For 7 crystals of space group I-42d, we calculated the density and band gap with PBEsol, using VASP, and collect the results in the following table.

<table>
<tr><th>crystal</th><th>density (g/cm³)</th><th>band gap (eV)</th></tr>
<tr><td>WS2</td><td>6.503</td><td>0.00</td></tr>
<tr><td>ZnSiBi2</td><td>7.039</td><td>0.00</td></tr>
<tr><td>GeSnP2</td><td>4.872</td><td>0.00</td></tr>
<tr><td>MgPbP2</td><td>4.647</td><td>0.42</td></tr>
<tr><td>Mg2TeS</td><td>3.157</td><td>2.39</td></tr>
<tr><td>Mg2SeS</td><td>2.731</td><td>2.83</td></tr>
<tr><td>LiAlS2</td><td>2.081</td><td>3.38</td></tr>
</table>

Looking down the table, one sees that the density mostly runs opposite to the band gap: crystals with a larger band gap usually have a lower density.